Minimum direct gaps computed for crystals of three elements

12 crystals of three elements were calculated with HSE06 in VASP 6.6.1. The table gives their minimum direct gaps. Before the calculations, each structure was relaxed using PBEsol. The mean atomic mass is not a calculated result. It follows from the formula.

```
crystal           minimum direct gap (eV)  mean atomic mass (u)
LuPO4 (I4_1/amd)                      8.0                    45
LaLuO3 (P-3m1)                        5.6                    72
MgGeO3 (C2/c)                         4.5                    29
AgHF2 (R-3m)                          3.6                    37
ZnTe2O5 (Pbcn)                        3.3                    50
VAlO4 (P-42_1m)                       2.2                    24
Ba2PI (R-3m)                          1.9                   108
GaIn3P4 (P-43m)                       1.7                    67
AlB3As4 (P-43m)                       1.5                    45
Mg3BN3 (P4/mmm)                       1.4                    18
Al3SbP2 (Imm2)                        1.3                    44
Sn4TeS7 (R3m)                         0.9                    69
```

- The minimum direct gap is largest for LuPO4 at 8.0 eV and smallest for Sn4TeS7 at 0.9 eV.
- In this set, mean atomic mass shows no clear dependence on minimum direct gap.
- The 5 crystals that contain oxygen have a mean minimum direct gap of 4.7 eV, the others one of 1.8 eV.